### Crystals that contain lanthanum: formation energy, mean nearest-neighbour distance and density

Calculated formation energy, mean nearest-neighbour distance and density for 13 crystals that contain lanthanum. Method: MACE-MPA-0. Code: MACE 0.3.16. Mean atomic mass was taken from the chemical formula. No calculation involved.

```
crystal              mean atomic mass (u)  formation energy (eV/atom)  mean nearest-neighbour distance (Å)  density (g/cm³)
La2Hg3Pt3 (Amm2)                   183.10                       -0.63                                2.917            12.82
LaNi2SiSn (I4mm)                    80.62                       -0.64                                2.540             7.12
LaZn5 (P6/mmm)                      77.63                       -0.31                                2.729             7.04
LaEuAl6Ru4 (P6/mmm)                 71.42                       -0.49                                2.661             6.60
La2O3 (Ia-3)                        65.16                       -3.63                                2.425             5.84
La3AgSiS7 (P6_3)                    64.76                       -1.62                                2.445             4.63
LaAl2 (Cmmm)                        64.29                       -0.33                                2.952             4.55
LaLuY2O6 (P3m1)                     58.77                       -3.63                                2.308             6.86
La2AlGaS6 (C2/m)                    56.69                       -1.41                                2.506             4.44
LaYO3 (Pnma)                        55.16                       -3.63                                2.290             5.90
LaSc2BiO6 (P-3m1)                   53.38                       -3.05                                2.144             5.89
KLaNb2O6 (P4/mmm)                   45.98                       -2.82                                2.191             5.66
LaAl2RuO6 (R32)                     38.99                       -2.46                                1.975             6.15
```

Sorting by mean nearest-neighbour distance roughly sorts by mean atomic mass too. A larger mean nearest-neighbour distance mostly goes with a higher mean atomic mass. Compare LaAl2 and LaNi2SiSn. LaAl2 has the larger mean nearest-neighbour distance, 2.952 Å against 2.540 Å. But its mean atomic mass is lower, 64.29 u against 80.62 u.

Same for La2AlGaS6 and La2O3. La2AlGaS6 has the larger mean nearest-neighbour distance, 2.506 Å against 2.425 Å. Its mean atomic mass of 56.69 u is still lower than the 65.16 u of La2O3. Similar mean nearest-neighbour distance, different mean atomic mass: La2Hg3Pt3 (2.917 Å, 183.10 u) and LaAl2 (2.952 Å, 64.29 u). Mean nearest-neighbour distance runs from 1.975 Å for LaAl2RuO6 up to 2.952 Å for LaAl2.